### Calculated gap between filled and empty levels, change in volume per atom and distance to the site's neighbours for point defects in crystals that contain aluminium

Listed are 9 point defects in crystals that contain aluminium with their gap between filled and empty levels, change in volume per atom and distance to the site's neighbours, all calculated with HSE06 as implemented in VASP 6.6.1.

| crystal | crystal structure | defect | gap between filled and empty levels (eV) | change in volume (%) | mean distance to neighbours (Å) |
|---|---|---|---|---|---|
| Sr2TaAlO6 | Fm-3m | 16.7% S | 5.130 | 29.52 | 2.54 |
| AlP | zinc blende | Sb-doped, cell of 54 atoms | 2.133 | 1.38 | 2.56 |
| AlAgS2 | I-42d | Sb-doped, cell of 32 atoms | 0.860 | 2.38 | 2.66 |
| AlF3 | R-3c | O-doped, cell of 32 atoms | 3.885 | 0.21 | 1.85 |
| AlCuO2 | P6_3/mmc | Pt-doped, cell of 32 atoms | 0.328 | 0.46 | 1.99 |
| AlInAs2 | P3m1 | Si-doped, cell of 36 atoms | 0.000 | 0.10 | 2.47 |
| AlAs | zinc blende | 6.25% Bi | 1.792 | 2.02 | 2.66 |
| MgAl2O4 | spinel | 12.5% Se | 3.623 | 11.78 | 2.34 |
| Ti4AlN3 | P6_3/mmc | 4.17% C | 0.000 | 0.17 | 2.12 |

As a rule, though not strictly, gaps between filled and empty levels and changes in volume per atom rise together in this table. O-doped AlF3 and Sb-doped AlAgS2 go against this tendency: O-doped AlF3 has the larger gap between filled and empty levels (3.885 eV against 0.860 eV), yet its change in volume per atom is smaller (0.21 % against 2.38 %).